In the following table, 9 crystals of space group Fm-3m that contain copper are compared by their Poisson's ratio and lattice parameter a, each value calculated with EAM in LAMMPS.

| crystal | Poisson's ratio | a (Å) |
|---|---|---|
| Cu6AuPt | 0.36 | 7.34 |
| Fe7Cu | 0.38 | 7.26 |
| Cu6AuPd | 0.39 | 7.45 |
| Cu7Pd | 0.37 | 7.32 |
| Cu7Au | 0.39 | 7.37 |
| NiCu7 | 0.32 | 7.22 |
| CuAu7 | 0.41 | 8.06 |
| Ni7Cu | 0.29 | 7.06 |
| CuPt7 | 0.38 | 7.74 |

A tendency can be seen for the lattice parameter a to be larger in crystals whose Poisson's ratio is higher. Fe7Cu and Cu6AuPt run against this tendency: the Poisson's ratio of Fe7Cu is higher (0.38 against 0.36), yet its lattice parameter a is smaller (7.26 Å against 7.34 Å). Further, the lattice parameter a of Cu7Au (7.37 Å) is smaller than that of CuPt7 (7.74 Å), even though Cu7Au has the higher Poisson's ratio of the two, with 0.39 against 0.38. CuAu7 has the largest lattice parameter a in the table, 8.06 Å, and Ni7Cu the smallest lattice parameter a, 7.06 Å.